Results for crystals that contain indium: transverse speed of sound, band gap and shear modulus

For 16 crystals that contain indium, the transverse speed of sound, band gap and shear modulus were calculated with r2SCAN, using the unnamed plane-wave code, and are collected in the following table.

| crystal | structure | transverse speed of sound (km/s) | band gap (eV) | shear modulus (GPa) |
|---|---|---|---|---|
| InAgTeSe | P1 | 1.651 | 0.00 | 19.39 |
| Ga3InSbP3 | R3m | 3.004 | 0.56 | 42.76 |
| YSc2InAs4 | I4/mmm | 2.949 | 0.00 | 47.63 |
| In4GeSb2Se | I-42m | 1.996 | 0.00 | 21.75 |
| TiInN2 | P4/mmm | 4.023 | 0.00 | 114.18 |
| ScIn2Cu3O6 | C2/m | 2.647 | 1.39 | 40.64 |
| AlIn3N4 | R-3m | 3.862 | 1.28 | 114.82 |
| Ga2InN3 | P-3m1 | 4.010 | 1.03 | 126.23 |
| AgInTe2 | P-4m2 | 1.548 | 0.25 | 13.97 |
| Al5InAs6 | Pmm2 | 3.203 | 1.61 | 41.86 |
| Al2GaInP4 | Pm | 3.657 | 1.64 | 46.39 |
| Li2In | Cmcm | 2.360 | 0.00 | 21.35 |
| In2S3 | R-3c | 2.384 | 1.01 | 27.58 |
| Ga3InO6 | R3 | 3.640 | 2.91 | 89.32 |
| MgGaInTe4 | I-4 | 1.770 | 1.80 | 15.66 |
| GaInAsP | P-4m2 | 2.817 | 0.86 | 39.58 |

Of all crystals listed, Ga2InN3 has the highest shear modulus, at 126.23 GPa, and AgInTe2 the lowest, at 13.97 GPa. The transverse speed of sound and the shear modulus broadly rise together: the crystals with a higher transverse speed of sound mostly have a higher shear modulus. Against this tendency, Al5InAs6 has a higher transverse speed of sound than YSc2InAs4 (3.203 km/s against 2.949 km/s) and still a lower shear modulus (41.86 GPa against 47.63 GPa). A mean shear modulus of 118.41 GPa is found for the 3 crystals that contain nitrogen, compared with 35.99 GPa for the rest.